### Maximum shift of a host atom and defect formation energy of boron interstitials

The table below lists the maximum shift of a host atom and defect formation energy of 7 boron interstitials, all calculated with PET-OMat-S in UPET.

| crystal | crystal structure | defect | max. shift of a host atom (Å) | defect formation energy (eV) |
|---|---|---|---|---|
| PtRh | P4/mmm | B interstitial, cell of 33 atoms | 0.13 | -0.3 |
| MoP | WC type | B interstitial, cell of 37 atoms | 0.14 | 2.4 |
| AlIr | CsCl type | B interstitial, cell of 33 atoms | 0.34 | 4.1 |
| W | bcc | B interstitial, cell of 33 atoms | 0.38 | 2.2 |
| FeCo | CsCl type | B interstitial, cell of 33 atoms | 0.40 | 1.1 |
| MnB2 | P6/mmm | B interstitial, cell of 25 atoms | 0.43 | 3.7 |
| LaFe4Sb12 | Im-3 | B interstitial, cell of 35 atoms | 0.51 | 1.8 |

The defect formation energy is highest for the B interstitial in AlIr, at 4.1 eV, and lowest for the B interstitial in PtRh, at -0.3 eV. We find no clear connection between the defect formation energy and the maximum shift of a host atom of these crystals.

The defects are neutral, and their energies refer to atoms exchanged with the pure elements.